The table lists substitution energy and density of states near the Fermi level for 7 phosphorus-doped crystals that contain tin, calculated with r2SCAN in GPAW 26.7.0.

| crystal | crystal structure | defect | substitution energy (eV) | DOS within 0.4 eV of the Fermi level (states/eV per atom) |
|---|---|---|---|---|
| Nb2SnC | P6_3/mmc | P-doped, cell of 32 atoms | 0.65 | 0.482 |
| GeSn | P3m1 | P-doped, cell of 24 atoms | 0.29 | 0.171 |
| Si4Ge3SnC2 | Cm | P-doped, cell of 30 atoms | -0.18 | 0.094 |
| Si4GeSn | Cm | P-doped, cell of 36 atoms | 0.19 | 0.102 |
| Si7Sn | P3m1 | P-doped, cell of 32 atoms | 0.27 | 0.137 |
| Si4Ge3Sn | P3m1 | P-doped, cell of 32 atoms | 0.51 | 0.153 |
| Si2GeSnC2 | P3m1 | P-doped, cell of 24 atoms | -1.07 | 0.108 |

Of all entries, P-doped Nb2SnC has the highest substitution energy (0.65 eV) and P-doped Si2GeSnC2 the lowest substitution energy (-1.07 eV). The substitution energy and the density of states near the Fermi level tend to rise together: a higher substitution energy usually comes with a higher density of states near the Fermi level. Compare P-doped Si4Ge3SnC2 with P-doped Si2GeSnC2. With -0.18 eV, P-doped Si4Ge3SnC2 has a higher substitution energy than P-doped Si2GeSnC2 (-1.07 eV), and still its density of states near the Fermi level of 0.094 states/eV per atom is lower than that of P-doped Si2GeSnC2, which is 0.108 states/eV per atom.

Here the defects carry no charge, and their energies refer to exchange of atoms with the pure elements.